## Calculated defect formation energy and maximum gap near the Fermi level of point defects in crystals that contain magnesium

This table gathers calculated values of defect formation energy and maximum gap near the Fermi level for 7 point defects in crystals that contain magnesium. The calculations used PBE and were run in GPAW 26.7.0.

```
crystal    crystal structure                                                                defect  defect formation energy (eV)  max. gap near the Fermi level (eV)
MgO                     R-3m  O vacancy, −2.4% biaxial strain in the (111) plane, cell of 31 atoms                         1.340                                3.28
CaMgH4                P2_1/m                                   Ca-on-Mg antisite, cell of 24 atoms                        -0.905                                2.53
Mg2Zn3S5                 R3m                     Zn-on-Mg antisite (site 1 of 2), cell of 30 atoms                         1.183                                2.23
Mg2SiSnN4                I-4                                   Si-on-Sn antisite, cell of 40 atoms                        -2.683                                2.14
Mg3ZnO4                Pm-3m                                   Zn-on-Mg antisite, cell of 32 atoms                         2.814                                2.05
MgZn5O6                 P31m                             O vacancy (site 2 of 3), cell of 35 atoms                         3.740                                1.81
Mg4SiSnO8              F-43m                                   Sn-on-Mg antisite, cell of 28 atoms                         5.179                                1.41
```

Crystals with a larger maximum gap near the Fermi level tend to have a lower defect formation energy. An exception appears for the O vacancy in MgO and the Si-on-Sn antisite in Mg2SiSnN4, where the O vacancy in MgO has the larger maximum gap near the Fermi level (3.28 eV against 2.14 eV) but a higher defect formation energy (1.340 eV against -2.683 eV). In this set, the maximum gap near the Fermi level spans 1.41 eV (the Sn-on-Mg antisite in Mg4SiSnO8) to 3.28 eV (the O vacancy in MgO). We consider neutral defects only, and their energies assume atoms are exchanged with the pure elements.